Table of maximum atomic spin moment and density of states near the Fermi level for crystals that contain chromium

The values below were calculated, not measured. They cover maximum atomic spin moment and density of states near the Fermi level for 11 crystals that contain chromium and were obtained with LDA in VASP. Before these calculations, the structures had been relaxed with PBE.

```
crystal    structure  max. spin moment of an atom (μB)  DOS within 0.2 eV of the Fermi level (states/eV per atom)
HfVCr4C4        C2/m                             0.002                                                       0.97
CrCuF4          Cmmm                             2.939                                                       0.35
CrSb2         I4/mcm                             2.011                                                       0.66
TiCrS3           R3c                             2.110                                                       0.43
MnCrTe2         Imm2                             3.628                                                       0.73
ZrVCr4C4        C2/m                             0.000                                                       0.98
LaCrGe3     P6_3/mmc                             1.386                                                       0.39
MnCrSe2         Imm2                             3.693                                                       0.68
NbCrMo2N4       P2/m                             0.000                                                       0.55
TiCrSe3          R3c                             2.410                                                       0.63
Cr2CuS4         C2/m                             1.095                                                       0.67
```

In this set, maximum atomic spin moment and density of states near the Fermi level appeared unrelated. The highest density of states near the Fermi level was found for ZrVCr4C4, at 0.98 states/eV per atom. The lowest density of states near the Fermi level was that of CrCuF4, at 0.35 states/eV per atom.